For 15 films with (11-20) faces, the table gives the surface energy, minimum direct gap and mean nearest-neighbour distance as calculated with PBEsol in Quantum ESPRESSO 7.5.

| crystal | crystal structure | film | surface energy (J/m²) | minimum direct gap (eV) | mean nearest-neighbour distance (Å) |
|---|---|---|---|---|---|
| SrCaF4(11-20) | R-3m | 4.0 Å | 0.496 | 5.98 | 2.264 |
| Ba2CaF6(11-20) | P-3m1 | 8.5 Å | 0.373 | 5.72 | 2.410 |
| K5Br2Cl3(11-20) | R-3m | 6.8 Å | 0.264 | 3.93 | 3.103 |
| MgSe(11-20) | wurtzite | 4.2 Å | 0.426 | 3.21 | 2.505 |
| ScGaHgO4(11-20) | R3m | 6.7 Å | 0.693 | 1.75 | 1.964 |
| ZnCd3Se4(11-20) | P3m1 | 8.4 Å | 0.276 | 1.64 | 2.518 |
| Ga3In2P5(11-20) | R3m | 7.9 Å | 0.714 | 1.59 | 2.388 |
| Pb2TeS(11-20) | R-3m | 4.4 Å | 0.254 | 1.58 | 2.781 |
| Pb5Se2S3(11-20) | R-3m | 8.5 Å | 0.360 | 1.22 | 2.762 |
| CdPb4Te4S(11-20) | R3m | 8.8 Å | 0.279 | 1.11 | 2.879 |
| Al2B3As5(11-20) | R3m | 7.2 Å | 0.741 | 0.84 | 2.121 |
| CdHg4Te5(11-20) | R3m | 9.2 Å | 0.188 | 0.72 | 2.768 |
| Cs4CuRhC4(11-20) | P-3m1 | 8.4 Å | 0.299 | 0.70 | 2.128 |
| GaInN2(11-20) | P3m1 | 5.0 Å | 1.511 | 0.62 | 1.940 |
| MgZn2P2(11-20) | P-3m1 | 5.9 Å | 0.939 | 0.62 | 2.430 |

No clear relation between minimum direct gap and surface energy appears in these data.